### Calculated band gap and lattice parameter a for crystals of space group P3m1 that contain phosphorus

Using VASP, the band gap and lattice parameter a of the 16 crystals of space group P3m1 that contain phosphorus collected in this table were computed with revTPSS.

```json
[
  {"crystal": "Al3AsP2", "band gap (eV)": 1.35, "a (Å)": 3.923},
  {"crystal": "In2SbP", "band gap (eV)": 0.00, "a (Å)": 4.393},
  {"crystal": "In3AsP2", "band gap (eV)": 0.28, "a (Å)": 4.229},
  {"crystal": "HfTiPC", "band gap (eV)": 0.00, "a (Å)": 3.290},
  {"crystal": "B2PN", "band gap (eV)": 0.20, "a (Å)": 2.887},
  {"crystal": "In2AsP", "band gap (eV)": 0.22, "a (Å)": 4.246},
  {"crystal": "GaIn2P3", "band gap (eV)": 0.63, "a (Å)": 4.073},
  {"crystal": "Ga2SbP", "band gap (eV)": 0.00, "a (Å)": 4.081},
  {"crystal": "GaInP2", "band gap (eV)": 0.71, "a (Å)": 4.005},
  {"crystal": "Al2SbP", "band gap (eV)": 0.46, "a (Å)": 4.101},
  {"crystal": "Ga2AsP", "band gap (eV)": 0.96, "a (Å)": 3.922},
  {"crystal": "AlInP2", "band gap (eV)": 1.52, "a (Å)": 4.013},
  {"crystal": "Al2AsP", "band gap (eV)": 1.79, "a (Å)": 3.939},
  {"crystal": "In3P2N", "band gap (eV)": 0.00, "a (Å)": 3.967},
  {"crystal": "Ga2PN", "band gap (eV)": 0.00, "a (Å)": 3.516},
  {"crystal": "TaWMoP3", "band gap (eV)": 0.00, "a (Å)": 3.226}
]
```

The smallest lattice parameter a is found for B2PN (2.887 Å), the largest lattice parameter a for In2SbP (4.393 Å). No clear relation between the band gap and the lattice parameter a is apparent in this table.